Maximum zone-centre phonon frequency without LO shift and mean nearest-neighbour distance of crystals of two elements

The table below lists maximum zone-centre phonon frequency without LO shift and mean nearest-neighbour distance for 10 crystals of two elements. All values were calculated with MACE-MPA-0 in MACE 0.3.16.

| crystal | max. phonon at Γ, no LO shift (cm⁻¹) | mean nearest-neighbour distance (Å) |
|---|---|---|
| Hf2Au (I4/mmm) | 157 | 2.96 |
| HgTe (P6_422) | 124 | 2.90 |
| FeAu3 (C2/m) | 172 | 2.78 |
| NbW6 (C2/m) | 239 | 2.75 |
| AlPt (CsCl type) | 189 | 2.67 |
| Li3As (P6_3/mmc) | 414 | 2.56 |
| Ge9Pb (R3m) | 263 | 2.50 |
| Si3P4 (P-43m) | 439 | 2.28 |
| TeO2 (rutile) | 503 | 2.21 |
| Ta3C2 (P6_3/mmc) | 606 | 2.16 |

Hf2Au comes out with the largest mean nearest-neighbour distance, 2.96 Å. At the other end is Ta3C2, with 2.16 Å. Crystals with a higher maximum zone-centre phonon frequency without LO shift mostly have a smaller mean nearest-neighbour distance. It is a tendency, not a strict rule. Against this, Hf2Au has a higher maximum zone-centre phonon frequency without LO shift than HgTe (157 cm⁻¹ against 124 cm⁻¹). Its mean nearest-neighbour distance, 2.96 Å, is larger than that of HgTe, 2.90 Å.